# Computed values of band gap and formation energy for crystals that contain oxygen

The table below contains 9 crystals that contain oxygen, together with their band gap and formation energy as calculated in SIESTA with optB88-vdW.

```
crystal     structure  band gap (eV)  formation energy (eV/atom)
GePbCO           P3m1            0.0                       -0.06
LaScO3           R-3c            4.0                       -3.90
CdGe2SnO5        P3m1            0.0                       -1.14
Li8SO3          Pm-3m            3.4                       -1.83
PbO              Pbcm            1.9                       -1.26
BaSrZrHfO6       Pmmm            3.3                       -3.76
Ca2ZnCdO4      P4/mmm            0.2                       -2.40
Ba2TaOsO6      P4/mmm            0.0                       -2.80
NaLiAl2O4      C222_1            4.1                       -2.91
```

Crystals with a higher formation energy tend to have a smaller band gap. The tendency does not hold for every pair. For PbO, the formation energy is higher than for Ba2TaOsO6 (-1.26 eV/atom and -2.80 eV/atom), but the band gap is larger (1.9 eV and 0.0 eV).